Using VASP 6.6.1 at the PBEsol level, we obtain the distance to the site's neighbours and change in volume per atom for 10 gallium-doped crystals. The table below summarizes them.

| crystal | crystal structure | defect | mean distance to neighbours (Å) | change in volume (%) |
|---|---|---|---|---|
| Ti2CuS4 | spinel | Ga-doped, cell of 28 atoms | 2.2663 | 1.15 |
| Sn | diamond | Ga-doped, cell of 32 atoms | 2.6505 | -1.52 |
| Co2NiS4 | spinel | Ga-doped, cell of 28 atoms | 2.2811 | 2.85 |
| NbSiC2 | R3m | Ga-doped, cell of 28 atoms | 2.0716 | 1.24 |
| ZnCd2Te3 | I-4m2 | Ga-doped, cell of 30 atoms | 2.7811 | 1.35 |
| Zn2CdO3 | P3m1 | Ga-doped, cell of 36 atoms | 1.8614 | -1.96 |
| Ni3TeO6 | R3 | Ga-doped, cell of 40 atoms | 2.0218 | 0.90 |
| Si | R-3m | Ga-doped, −2.4% biaxial strain in the (111) plane, cell of 32 atoms | 2.3515 | 0.31 |
| Pt | hcp | Ga-doped, cell of 36 atoms | 2.7459 | -0.28 |
| Zn11Co2 | I-43m | Ga-doped, cell of 26 atoms | 2.7120 | 0.44 |

The distance to the site's neighbours spans a range from 1.8614 Å for Ga-doped Zn2CdO3 to 2.7811 Å for Ga-doped ZnCd2Te3. We find no clear connection between the change in volume per atom and the distance to the site's neighbours of these crystals.